The following table holds density and mean nearest-neighbour distance of 12 crystals that contain nickel, as computed with MACE-MPA-0 in MACE.

| crystal | structure | density (g/cm³) | mean nearest-neighbour distance (Å) |
|---|---|---|---|
| CoNi | NiAs type | 8.90 | 2.494 |
| Fe3Ni | Cu3Au type | 8.11 | 2.540 |
| Ni3P | I-4 | 7.83 | 2.237 |
| Fe3Ni3Si2 | Pmmm | 7.39 | 2.474 |
| AlFeCoNi | P4mm | 7.02 | 2.464 |
| Ni8Si7Ge | Cm | 6.25 | 2.292 |
| TiNiSi2 | Pmn2_1 | 5.25 | 2.426 |
| NiPdSi4 | P4/mmm | 5.13 | 2.392 |
| Co2NiS4 | spinel | 4.94 | 2.199 |
| MgNiO2 | R-3m | 4.93 | 2.127 |
| MgNiPI | Pmm2 | 3.98 | 2.384 |
| NiH2SeO5 | C2/c | 3.76 | 1.492 |

The table shows the mean nearest-neighbour distance mostly following the density: higher density, larger mean nearest-neighbour distance. Compare Ni3P with TiNiSi2: the density of Ni3P is higher (7.83 g/cm³ against 5.25 g/cm³), and still its mean nearest-neighbour distance is smaller, at 2.237 Å against 2.426 Å. The mean nearest-neighbour distance is largest for Fe3Ni (2.540 Å) and smallest for NiH2SeO5 (1.492 Å).